# Table: formation energy and minimum direct gap of crystals of space group Pc

For 8 crystals of space group Pc, the formation energy and minimum direct gap were calculated with PBE in ABINIT. The results are given below.

\begin{tabular}{lrr}
\hline
crystal & formation energy (eV/atom) & minimum direct gap (eV) \\
\hline
Cd2SiSnN4 & -0.111 & 0.6 \\
ZrHfO4 & -3.409 & 4.2 \\
HfTiO4 & -3.237 & 2.9 \\
TaAlO4 & -2.861 & 3.4 \\
Zn2SiSnN4 & -0.310 & 1.2 \\
HfTiSe4 & -1.026 & 0.4 \\
Mg2SiSnN4 & -0.708 & 2.2 \\
HfTiS4 & -1.265 & 0.7 \\
\hline
\end{tabular}

Across the table, ZrHfO4 is at the top end of the minimum direct gap range with 4.2 eV, and HfTiSe4 is at the bottom end with 0.4 eV. As a rule, the minimum direct gap falls as the formation energy rises, although individual crystals deviate. One exception is Zn2SiSnN4 compared with HfTiSe4. Its formation energy of -0.310 eV/atom exceeds the -1.026 eV/atom of HfTiSe4, while its minimum direct gap of 1.2 eV is larger than the 0.4 eV of HfTiSe4. Likewise, Mg2SiSnN4 has a higher formation energy than HfTiS4 (-0.708 eV/atom and -1.265 eV/atom), while its minimum direct gap of 2.2 eV is larger than the 0.7 eV found for HfTiS4. Crystals that contain oxygen, 3 in total, average 3.5 eV in minimum direct gap, compared with 1.0 eV for the remaining ones.